Table of crystals of space group R-3m with their computed transverse speed of sound, elastic constant C33 and shear modulus

For 14 crystals of space group R-3m we calculated the transverse speed of sound, elastic constant C33 and shear modulus with PET-OMat-S in UPET, and the table collects the results. The column with the mean atomic mass needs no calculation at all. You can read it off the formula.

```
crystal   transverse speed of sound (km/s)  C33 (GPa)  mean atomic mass (u)  shear modulus (GPa)
SiGe5N8                               5.43        549                    36                177.7
Zr6TiN7                               4.37        388                    50                133.3
V3Mo2N5                               3.64        369                    41                 97.9
ZrFe6Ge4                              2.75        276                    65                 60.3
Al7Ag                                 2.70        113                    37                 27.1
Mg3ZnSe4                              2.56        114                    57                 30.2
Hf2SiC                                2.54        259                    99                 67.7
FePd                                  2.53        311                    81                 62.0
InFe6Si                               2.48        260                    60                 49.7
SrCoF6                                1.91        127                    33                 15.5
La4Se3                                1.85         72                   113                 20.7
LaPd2Si                               1.61        112                    95                 20.1
LuTlTe2                               1.55         50                   159                 18.4
VAgTe2                                1.07         85                   104                  8.2
```

If you sort by shear modulus, the transverse speed of sound tends to climb along with it. It is a tendency, not a strict rule. FePd and Al7Ag go against the trend. FePd has the higher shear modulus of the two (62.0 GPa versus 27.1 GPa), but its transverse speed of sound of 2.53 km/s is lower than the 2.70 km/s we get for Al7Ag. For the 3 crystals that contain nitrogen, the transverse speed of sound averages 4.48 km/s, compared with 2.14 km/s for the remaining ones. The transverse speed of sound is highest for SiGe5N8 (5.43 km/s) and lowest for VAgTe2 (1.07 km/s).